We calculate the Debye temperature and bulk modulus of 10 crystals that contain indium with MACE-MPA-0, using MACE, and collect the values in the table below.

| crystal | elastic Debye temperature (K) | bulk modulus (GPa) |
|---|---|---|
| Sc4AlIn3N8 (Pm) | 630.64 | 185.15 |
| LuGa2InO6 (Cm) | 405.52 | 121.69 |
| GaInCu2O4 (P-6m2) | 385.42 | 128.68 |
| Sc6In2O (Fm-3m) | 382.67 | 72.55 |
| AlIn5As2P4 (Cm) | 276.48 | 67.67 |
| GaInAs2 (P4/mmm) | 256.91 | 67.00 |
| LaIn2BO6 (R32) | 247.12 | 97.25 |
| AlGa2In3Sb6 (Cm) | 208.56 | 45.12 |
| NaMn2InTe4 (I-42m) | 136.89 | 31.39 |
| GaIn10Sn (C2) | 65.46 | 33.78 |

- The Debye temperature ranges from 65.46 K for GaIn10Sn to 630.64 K for Sc4AlIn3N8.
- Where the Debye temperature is higher, the bulk modulus is mostly higher too.
- The tendency does not hold between AlIn5As2P4 and LaIn2BO6: the Debye temperature is 276.48 K for AlIn5As2P4 and 247.12 K for LaIn2BO6, but the bulk modulus is 67.67 GPa for AlIn5As2P4 and 97.25 GPa for LaIn2BO6, so AlIn5As2P4 has the lower bulk modulus.